Degree of spin polarisation near the Fermi level and mean nearest-neighbour distance of crystals that contain iron

The degree of spin polarisation near the Fermi level and mean nearest-neighbour distance given here for 9 crystals that contain iron were obtained by calculation, using PBE as implemented in VASP.

```
crystal     structure  degree of spin polarisation (%)  mean nearest-neighbour distance (Å)
FeCo7          P4/mmm                               70                               2.4722
FeCo5           P-3m1                               70                               2.4826
FeCo7            Pmm2                               66                               2.4808
FeNi               Cm                               58                               2.4906
MnFe2CoNi2       P2/m                               44                               2.4586
MnFe2CoB2          Cm                               12                               2.1295
Nb2FeCoS2          Pm                               10                               2.3498
FeSi2        fluorite                                5                               2.3329
Zr2FeB2        P4/mbm                                1                               2.2225
```

The degree of spin polarisation near the Fermi level and the mean nearest-neighbour distance tend to go together in this table: a higher degree of spin polarisation near the Fermi level usually comes with a larger mean nearest-neighbour distance. FeCo7 (P4/mmm) and FeNi go against this tendency. The degree of spin polarisation near the Fermi level of FeCo7 (P4/mmm) (70 %) is higher than that of FeNi (58 %), yet its mean nearest-neighbour distance (2.4722 Å) is smaller than the mean nearest-neighbour distance of FeNi (2.4906 Å). The same kind of exception appears for MnFe2CoB2 and FeSi2. Although MnFe2CoB2 has the higher degree of spin polarisation near the Fermi level, with 12 % against 5 %, the mean nearest-neighbour distance of MnFe2CoB2 is smaller, at 2.1295 Å compared with 2.3329 Å for FeSi2. Of all crystals in the table, FeNi has the largest mean nearest-neighbour distance (2.4906 Å) and MnFe2CoB2 the smallest (2.1295 Å).